For this exercise we take 14 crystals of space group C2 and tabulate their band gap, volume per atom and effective hole mass, values that were calculated with PBEsol using the unnamed plane-wave code.

```
crystal       band gap (eV)  volume per atom (Å³)  hole mass (mₑ)
KAgSb2S4                0.7                25.964             0.4
Zn2Ge2SbP3              0.6                21.539             0.2
Al2Ag2SeS3              1.6                21.453             0.6
Ga2Cu2TeS3              0.6                20.160             0.3
Ga4Cu2P2SeS3            0.4                19.403             0.2
ZnCu2SiSe2S2            0.8                19.053             0.4
Zn3Si2GeP6              0.5                18.995             0.2
LiAsP3HO10              4.5                16.535             1.2
Rb2Ag2SiGeO6            1.4                16.409             1.1
Cd3Cu2Sn3O8             0.4                14.463             1.2
Ge3Sn3N8                0.6                12.908             1.5
LuYSi2O7                4.7                12.713             2.6
Li4TiCO6                4.2                 9.883             2.0
Li4GeCO6                4.2                 9.768             2.2
```

The volume per atom ranges from 9.768 Å³ for Li4GeCO6 up to 25.964 Å³ for KAgSb2S4. Broadly speaking, the crystals with a larger effective hole mass are those with a smaller volume per atom, though the link is a tendency rather than a rule. One exception is Al2Ag2SeS3 compared with Zn3Si2GeP6. Its effective hole mass of 0.6 mₑ exceeds the 0.2 mₑ of Zn3Si2GeP6, while its volume per atom of 21.453 Å³ is larger than the 18.995 Å³ of Zn3Si2GeP6. Among the crystals, 6 contain oxygen. Their mean volume per atom is 13.295 Å³, against 19.934 Å³ for the others. Whether every crystal in the list can be made is not something these calculations reveal, and some of them exist only on paper.